Below are minimum optical phonon frequency and band gap of 8 crystals of three elements. They come from PBE+D4 calculations run in the unnamed code.

```
crystal  structure  min. optical phonon at Γ (cm⁻¹)  band gap (eV)
Hg2TeSe        R3m                            14.65          0.000
Cd2TeSe        R3m                            26.74          0.232
Ga2TeSe        R3m                            49.75          0.264
GaInN2        R-3m                           127.81          0.574
Zn2TeSe        R3m                            43.78          0.575
Al2TeSe        R3m                            54.60          0.982
MgZn2O3      P-3m1                           113.95          1.870
KLiSe       P4/nmm                            91.62          2.647
```

On the whole, the minimum optical phonon frequency follows the band gap upward. One exception involves Al2TeSe and GaInN2. Of the two, Al2TeSe has the larger band gap, 0.982 eV to 0.574 eV. Its minimum optical phonon frequency, at 54.60 cm⁻¹, is lower than the 127.81 cm⁻¹ of GaInN2. The mean minimum optical phonon frequency is 37.90 cm⁻¹ among the 5 crystals that contain tellurium. It is 111.13 cm⁻¹ among the others. Band gaps calculated with PBE+D4 are usually smaller than measured ones.